Calculated outward shift of the neighbours and density of states near the Fermi level for point defects in crystals that contain nitrogen

The table below lists the outward shift of the neighbours and density of states near the Fermi level of 13 point defects in crystals that contain nitrogen, calculated with PBEsol in VASP 6.6.1.

| crystal | crystal structure | defect | mean outward shift of neighbours (Å) | DOS within 0.4 eV of the Fermi level (states/eV per atom) |
|---|---|---|---|---|
| HfTiN2 | P2/m | Hf vacancy (site 2 of 2), cell of 23 atoms | 0.082 | 0.34 |
| Hf3TiN4 | Pm-3m | Ti-on-Hf antisite, cell of 32 atoms | −0.019 | 0.36 |
| HfN | NiAs type | Hf vacancy, +1% biaxial strain in the (0001) plane, cell of 35 atoms | 0.106 | 0.24 |
| Ti2CN | P4/mmm | Ti vacancy (next to 2 C and 4 N), cell of 31 atoms | 0.068 | 0.25 |
| Hf3CN2 | P2_1/m | C vacancy, cell of 23 atoms | 0.056 | 0.27 |
| Ta2W2MoN5 | P3m1 | N vacancy (site 4 of 5), cell of 39 atoms | −0.009 | 0.38 |
| NbIn3N4 | Pm-3m | Nb-on-In antisite, cell of 32 atoms | −0.077 | 0.31 |
| Zr4CN3 | P4/mmm | Zr vacancy (site 3 of 3), +2.4% biaxial strain in the (001) plane, cell of 31 atoms | 0.093 | 0.26 |
| Hf3C2N | I4/mmm | Hf vacancy (next to 5 C and 1 N), cell of 29 atoms | 0.088 | 0.24 |
| TaWMo2N4 | P2/m | W-on-Mo antisite (site 1 of 2), cell of 32 atoms | −0.012 | 0.42 |
| TaNbN | P31m | Ta vacancy, cell of 26 atoms | 0.034 | 0.39 |
| TiN | I4/mmm | Ti vacancy, −1% biaxial strain in the (001) plane, cell of 31 atoms | 0.029 | 0.40 |
| Hf2NbN3 | Immm | N vacancy (site 1 of 2), cell of 29 atoms | 0.028 | 0.33 |

Of the crystals in the table, 4 contain carbon. Their mean density of states near the Fermi level is 0.26 states/eV per atom, against 0.35 states/eV per atom for the others. The density of states near the Fermi level and the outward shift of the neighbours tend to run in opposite directions: where the density of states near the Fermi level is higher, the outward shift of the neighbours is usually smaller. Compare the Ta vacancy in TaNbN and the Nb-on-In antisite in NbIn3N4: the density of states near the Fermi level is 0.39 states/eV per atom for the Ta vacancy in TaNbN and 0.31 states/eV per atom for the Nb-on-In antisite in NbIn3N4, so the Ta vacancy in TaNbN has the higher density of states near the Fermi level. Its outward shift of the neighbours, however, is larger: 0.034 Å against −0.077 Å. Likewise, the Ti vacancy in TiN has a higher density of states near the Fermi level than the Ti-on-Hf antisite in Hf3TiN4, 0.40 states/eV per atom against 0.36 states/eV per atom, while the outward shift of the neighbours of the Ti vacancy in TiN is larger than that of the Ti-on-Hf antisite in Hf3TiN4, 0.029 Å against −0.019 Å.